Crystals of three elements: density and volume per atom

Listed here are density and volume per atom for 10 crystals of three elements. They were obtained from calculations with UPET 0.3.1 at the PET-OMAD-S level. The column of mean atomic mass is included for reference and is determined by composition alone.

```json
[
  {"crystal": "Li3MgAl4 (P-4m2)", "density (g/cm³)": 1.90, "volume per atom (Å³)": 16.688, "mean atomic mass (u)": 19},
  {"crystal": "KSnAs (P6_3mc)", "density (g/cm³)": 4.19, "volume per atom (Å³)": 30.765, "mean atomic mass (u)": 78},
  {"crystal": "NbAg3S4 (P-43m)", "density (g/cm³)": 4.28, "volume per atom (Å³)": 26.394, "mean atomic mass (u)": 68},
  {"crystal": "MgHgS2 (R3m)", "density (g/cm³)": 5.03, "volume per atom (Å³)": 23.848, "mean atomic mass (u)": 72},
  {"crystal": "Zr2CuSe4 (spinel)", "density (g/cm³)": 5.95, "volume per atom (Å³)": 22.394, "mean atomic mass (u)": 80},
  {"crystal": "BeAlNi2 (Heusler)", "density (g/cm³)": 6.16, "volume per atom (Å³)": 10.340, "mean atomic mass (u)": 38},
  {"crystal": "Li2HfO3 (C2/m)", "density (g/cm³)": 6.35, "volume per atom (Å³)": 10.474, "mean atomic mass (u)": 40},
  {"crystal": "ZnIn2O4 (spinel)", "density (g/cm³)": 6.70, "volume per atom (Å³)": 12.712, "mean atomic mass (u)": 51},
  {"crystal": "Mg2CdPt (P6_3/mmc)", "density (g/cm³)": 7.72, "volume per atom (Å³)": 19.156, "mean atomic mass (u)": 89},
  {"crystal": "NbBiO4 (P-4m2)", "density (g/cm³)": 8.31, "volume per atom (Å³)": 12.179, "mean atomic mass (u)": 61}
]
```

At the upper end of the volume per atom range is KSnAs with 30.765 Å³. At the lower end is BeAlNi2 with 10.340 Å³. Crystals with a higher mean atomic mass tend to have a larger volume per atom as well, though not in every case. A counterexample is Mg2CdPt against NbAg3S4: its mean atomic mass is higher (89 u against 68 u), but its volume per atom of 19.156 Å³ is smaller than the 26.394 Å³ of NbAg3S4. For the 3 crystals in the table that contain oxygen, the volume per atom averages 11.788 Å³. The remaining crystals average 21.369 Å³.